### Calculated mean nearest-neighbour distance, ionisation energy, electron affinity and minimum direct gap of films that contain sulfur

These are calculated values, not measured ones: mean nearest-neighbour distance, ionisation energy, electron affinity and minimum direct gap for 11 films that contain sulfur, computed with PBE using GPAW.

| crystal | crystal structure | film | mean nearest-neighbour distance (Å) | ionisation energy (eV) | electron affinity (eV) | minimum direct gap (eV) |
|---|---|---|---|---|---|---|
| Zn3Se2S(10-10) | P6_3mc | 3.4 Å | 2.3392 | 5.73 | 3.447 | 2.3 |
| Be2Cd2TeS3(11-20) | P3m1 | 9.8 Å | 2.2866 | 5.13 | 3.745 | 1.4 |
| ZnS(10-10) | P6_3mc | 16.7 Å | 2.3068 | 5.82 | 4.021 | 1.8 |
| ZnHgS2(11-20) | R3m | 4.0 Å | 2.3363 | 5.95 | 4.086 | 1.9 |
| BiS2(001) | C2/m | 4.4 Å | 2.4044 | 5.57 | 4.103 | 1.5 |
| CdHgS2(11-20) | R3m | 4.2 Å | 2.4847 | 5.80 | 4.187 | 1.6 |
| Si2SO3(0001) | – | 7 Å, S at the surface | 1.6873 | 7.13 | 4.302 | 2.8 |
| SiS2(110) | I-42d | 8.0 Å | 2.0835 | 6.76 | 4.410 | 2.4 |
| Zr2Ti2SO7(100) | – | 8 Å, S at the surface | 1.9592 | 7.27 | 4.531 | 2.7 |
| PtSiS(001) | P2_13 | 11.7 Å | 2.2675 | 5.48 | 4.915 | 0.7 |
| ZrGeSO3(001) | – | 11 Å, S at the surface | 1.9346 | 6.05 | 4.932 | 1.6 |

There is a tendency for the ionisation energy to be higher where the minimum direct gap is larger. Zn3Se2S(10-10) has a larger minimum direct gap than ZrGeSO3(001) (2.3 eV vs. 1.6 eV), yet the ionisation energy of Zn3Se2S(10-10) is lower: 5.73 eV vs. 6.05 eV. The minimum direct gap ranges from 0.7 eV for PtSiS(001) up to 2.8 eV for Si2SO3(0001).